Crystals with the bcc structure and their lattice parameter a and density

The calculations cover 13 crystals with the bcc structure. They were run with PBE in VASP 6.6.1. The table collects the resulting lattice parameter a and density.

\begin{tabular}{lrr}
\hline
crystal & a (Å) & density (g/cm³) \\
\hline
V & 2.9955 & 6.29 \\
Rh & 3.0721 & 11.79 \\
Pt & 3.1688 & 20.36 \\
Nb & 3.3111 & 8.52 \\
Cl & 3.4935 & 2.76 \\
Zr & 3.5671 & 6.68 \\
Te & 3.8499 & 7.43 \\
Tl & 3.9696 & 10.80 \\
Pb & 3.9946 & 10.75 \\
Gd & 4.0462 & 7.88 \\
Tm & 4.0818 & 8.25 \\
Yb & 4.0922 & 8.39 \\
Na & 4.1917 & 1.03 \\
\hline
\end{tabular}

Na has the largest lattice parameter a here, 4.1917 Å. V has the smallest, 2.9955 Å. The density and the lattice parameter a show no clear relation in this table. Nb and Yb have nearly the same density: 8.52 g/cm³ and 8.39 g/cm³. Their lattice parameter a differs clearly: 3.3111 Å against 4.0922 Å.